The table lists 9 crystals that contain barium with their density, minimum direct gap and volume per atom. All values were calculated with PW91 in SIESTA.

```
crystal             structure  density (g/cm³)  minimum direct gap (eV)  volume per atom (Å³)
BaSrHf2O6               Fm-3m             7.75                     3.58                  14.5
Ba2HfO4                I4/mmm             7.20                     3.66                  17.0
Ba2TiPbO6               Fm-3m             7.04                     1.01                  14.8
BaTiO3       cubic perovskite             5.96                     1.89                  13.0
Ba2ZrO4                I4/mmm             5.90                     3.17                  17.3
Ba2TiO4                I4/mmm             5.86                     1.96                  15.6
Ba3In2Cl2O5            I4/mmm             5.57                     1.85                  19.7
BaSrTi2O6                P4mm             5.46                     1.86                  12.7
BaTiAl2O6              P4/mmm             5.24                     0.83                  10.6
```

The minimum direct gap ranges from 0.83 eV for BaTiAl2O6 to 3.66 eV for Ba2HfO4. As a tendency, the minimum direct gap is larger in crystals whose density is higher.

Ba2TiPbO6 and Ba2TiO4 go against this. Ba2TiPbO6 has a higher density (7.04 g/cm³ against 5.86 g/cm³), yet its minimum direct gap is smaller (1.01 eV against 1.96 eV). The series Ba2TiO4 1.96 eV, Ba2ZrO4 3.17 eV, Ba2HfO4 3.66 eV replaces one element by the next one down its group. The minimum direct gap increases at every step. Compare Ba2ZrO4 (density 5.90 g/cm³, minimum direct gap 3.17 eV) with Ba2TiO4 (density 5.86 g/cm³, minimum direct gap 1.96 eV). The densities nearly match, the minimum direct gaps do not.